Table of minimum direct gap and formation energy for crystals that contain silicon

The table lists minimum direct gap and formation energy for 18 crystals that contain silicon, calculated with PBEsol in GPAW 26.7.0. The mean atomic mass is not a calculated result. It follows from the chemical formula.

| crystal | structure | mean atomic mass (u) | minimum direct gap (eV) | formation energy (eV/atom) |
|---|---|---|---|---|
| K3SiF7 | P4/mbm | 25 | 6.133 | -3.07 |
| MgSiO3 | R3c | 20 | 5.530 | -2.69 |
| Lu2Si2O7 | Fd-3m | 47 | 5.272 | -3.17 |
| Hf3SiO8 | I-42m | 58 | 4.790 | -3.34 |
| TiSi3O8 | P3 | 22 | 4.418 | -2.81 |
| ZrTiSi2O8 | Pm | 27 | 4.282 | -2.92 |
| BaSi2PbO6 | Amm2 | 50 | 3.304 | -2.37 |
| Mg4HfSi2SnN8 | P1 | 35 | 2.851 | -1.05 |
| ZnSiS3 | Cc | 38 | 2.455 | -0.67 |
| SiGe3O8 | Cmmm | 31 | 2.211 | -1.99 |
| K3SiBr7 | P4/mbm | 64 | 1.794 | -1.37 |
| Hf5SiN8 | I-4 | 74 | 1.787 | -1.42 |
| CdSiO3 | C2/m | 38 | 1.786 | -1.91 |
| Si3SnSe8 | P-4 | 70 | 1.589 | -0.37 |
| In8SiGeO16 | P-1 | 49 | 1.163 | -1.64 |
| Si3GeSnC3 | C2 | 39 | 0.362 | 0.27 |
| SiGePb2O8 | Pm | 54 | 0.314 | -1.43 |
| Si7Ge8Sn | Pm | 56 | 0.249 | 0.05 |

Of all entries, K3SiF7 has the largest minimum direct gap, 6.133 eV, and Si7Ge8Sn the smallest minimum direct gap, 0.249 eV. Where the formation energy is higher, the minimum direct gap is mostly smaller.

Against the trend, Mg4HfSi2SnN8, although its formation energy (-1.05 eV/atom) is higher than that of CdSiO3 (-1.91 eV/atom), has a minimum direct gap of 2.851 eV, which is larger than the 1.786 eV of CdSiO3. The 5 crystals that contain germanium have a mean minimum direct gap of 0.860 eV, the remaining ones a mean of 3.538 eV.